I ran MACE-MPA-0 calculations in MACE for 18 crystals of space group I-4m2 that contain germanium and collected their maximum zone-centre phonon frequency without LO shift, minimum optical phonon frequency and elastic constant C13 in the table below.

<table>
<tr><th>crystal</th><th>max. phonon at Γ, no LO shift (cm⁻¹)</th><th>min. optical phonon at Γ (cm⁻¹)</th><th>C13 (GPa)</th></tr>
<tr><td>TiNbSiGeO8</td><td>917.96</td><td>140.11</td><td>134.6</td></tr>
<tr><td>ZrGeO4</td><td>678.31</td><td>131.47</td><td>129.5</td></tr>
<tr><td>LuNbSiGeO8</td><td>983.69</td><td>120.36</td><td>139.3</td></tr>
<tr><td>YNbSiGeO8</td><td>980.79</td><td>114.14</td><td>137.2</td></tr>
<tr><td>Si5GeC4</td><td>806.31</td><td>112.48</td><td>127.6</td></tr>
<tr><td>HfGe2SnO8</td><td>863.80</td><td>107.87</td><td>133.8</td></tr>
<tr><td>Si2Ge</td><td>393.11</td><td>105.43</td><td>58.0</td></tr>
<tr><td>HfSiGeSnO8</td><td>939.15</td><td>102.24</td><td>137.4</td></tr>
<tr><td>YTaGe2O8</td><td>846.45</td><td>98.10</td><td>131.6</td></tr>
<tr><td>SiGe</td><td>412.07</td><td>93.15</td><td>58.4</td></tr>
<tr><td>SrFePdGe2</td><td>214.38</td><td>86.63</td><td>57.6</td></tr>
<tr><td>Ti3NiPt2Ge3</td><td>249.58</td><td>81.18</td><td>127.5</td></tr>
<tr><td>Si3GeSn2</td><td>313.14</td><td>72.69</td><td>55.5</td></tr>
<tr><td>Si2Ge3Sn</td><td>303.61</td><td>68.20</td><td>50.7</td></tr>
<tr><td>NbAlSiGeO8</td><td>956.70</td><td>61.09</td><td>147.9</td></tr>
<tr><td>ZrSi2Ge3</td><td>307.62</td><td>41.09</td><td>56.2</td></tr>
<tr><td>CeCuAgGe2</td><td>234.57</td><td>37.83</td><td>65.1</td></tr>
<tr><td>Ge3SnPb2</td><td>170.36</td><td>33.16</td><td>27.9</td></tr>
</table>

The elastic constant C13 ranges from 27.9 GPa for Ge3SnPb2 to 147.9 GPa for NbAlSiGeO8. Sorting by elastic constant C13 roughly sorts by maximum zone-centre phonon frequency without LO shift too, since higher elastic constants C13 tend to come with higher maximum zone-centre phonon frequencies without LO shift.

An exception is CeCuAgGe2: its elastic constant C13 is higher than that of Si3GeSn2 (65.1 GPa against 55.5 GPa), yet its maximum zone-centre phonon frequency without LO shift is lower (234.57 cm⁻¹ against 313.14 cm⁻¹). Similar elastic constant C13 does not mean similar maximum zone-centre phonon frequency without LO shift here: ZrGeO4 (129.5 GPa, 678.31 cm⁻¹) and Ti3NiPt2Ge3 (127.5 GPa, 249.58 cm⁻¹). I split the table: the 8 crystals that contain oxygen average 136.4 GPa in elastic constant C13, the remaining ones 68.5 GPa.